# On the outward shift of the neighbours and gap between filled and empty levels of point defects in crystals that contain lanthanum

What follows is a table of 12 point defects in crystals that contain lanthanum together with their outward shift of the neighbours and gap between filled and empty levels. The values are not measured but calculated, using PBEsol as implemented in Quantum ESPRESSO 7.5.

| crystal | crystal structure | defect | mean outward shift of neighbours (Å) | gap between filled and empty levels (eV) |
|---|---|---|---|---|
| La2TaNbO8 | P2 | La vacancy (site 2 of 2), cell of 23 atoms | 0.147 | 0.26 |
| LaY3N4 | Cmmm | La vacancy, cell of 31 atoms | 0.161 | 0.00 |
| RbLaAu4O8 | I-4 | O vacancy (site 2 of 2), cell of 27 atoms | -0.206 | 0.95 |
| La2O3 | P-3m1 | O vacancy (6-fold site), cell of 29 atoms | 0.070 | 0.38 |
| LaOF | P4/nmm | O vacancy, cell of 23 atoms | 0.030 | 0.55 |
| La2CrFeO6 | R-3 | La vacancy, cell of 29 atoms | 0.187 | 0.00 |
| La2SO2 | C2/m | S vacancy, +1.2% biaxial strain in the (10-10) plane, cell of 29 atoms | 0.011 | 0.29 |
| LaAlO3 | Imma | O vacancy (site 2 of 2), cell of 39 atoms | -0.001 | 1.44 |
| La5YO9 | Cm | O vacancy (site 5 of 9), cell of 29 atoms | 0.054 | 0.40 |
| LaYO3 | C2/m | Y-on-La antisite, cell of 30 atoms | -0.085 | 3.84 |
| La4Se3O4 | Amm2 | La vacancy (site 1 of 3), cell of 32 atoms | 0.309 | 0.00 |
| LaIO | P4/nmm | O vacancy, cell of 23 atoms | 0.067 | 0.83 |

A tendency can be seen between the two properties, in that a larger outward shift of the neighbours usually comes with a smaller gap between filled and empty levels. A departure from this tendency is seen for the O vacancy in LaIO and the S vacancy in La2SO2. Of the two, the O vacancy in LaIO has the larger outward shift of the neighbours, 0.067 Å compared with 0.011 Å, whereas its gap between filled and empty levels, 0.83 eV, is larger than the 0.29 eV of the S vacancy in La2SO2. Of the crystals listed, the La vacancy in La4Se3O4 has the largest outward shift of the neighbours, 0.309 Å, and the O vacancy in RbLaAu4O8 the smallest, at -0.206 Å.